Here 10 crystals that contain tantalum are listed with density, mean nearest-neighbour distance and formation energy. These values were calculated in VASP with PBEsol. The mean atomic mass is taken from the formula, not from the calculations.

| crystal | density (g/cm³) | mean nearest-neighbour distance (Å) | formation energy (eV/atom) | mean atomic mass (u) |
|---|---|---|---|---|
| Ta10SiGe5 (Fmm2) | 14.12 | 2.6034 | -0.464 | 137.5 |
| TaNb3Bi2As2 (Cm) | 10.84 | 2.6553 | -0.200 | 128.4 |
| TaCo2 (P6_3/mmc) | 13.58 | 2.4709 | -0.256 | 99.6 |
| TaPtSi4 (Amm2) | 9.44 | 2.5509 | -0.232 | 81.4 |
| Ta2VC3 (Immm) | 12.02 | 2.1559 | -0.587 | 74.8 |
| TaIrO4 (Pmmm) | 10.77 | 1.9962 | -1.825 | 72.9 |
| Sr2TaBiO6 (P2_1/c) | 7.46 | 2.1370 | -2.531 | 66.1 |
| Ti2Ta2VN5 (I4mm) | 9.89 | 2.0845 | -1.471 | 57.9 |
| Ba3Ti2TaO9 (P4/mmm) | 7.12 | 2.1451 | -3.216 | 55.5 |
| TaV4WC6 (P-6) | 9.16 | 2.1243 | -0.159 | 53.4 |

The density is highest for Ta10SiGe5 (14.12 g/cm³). It is lowest for Ba3Ti2TaO9 (7.12 g/cm³). The mean atomic mass and the density tend to rise together in this table. The tendency fails for TaPtSi4 and TaIrO4. The mean atomic mass is 81.4 u for TaPtSi4 and 72.9 u for TaIrO4. The density is 9.44 g/cm³ for TaPtSi4 and 10.77 g/cm³ for TaIrO4, so that of TaPtSi4 is lower. TaPtSi4 has heavier atoms than TaIrO4. Its density is nevertheless lower. The extra room per atom accounts for this, with 14.315 Å³ for TaPtSi4 and 11.235 Å³ for TaIrO4. Mass per atom divided by volume per atom gives the density.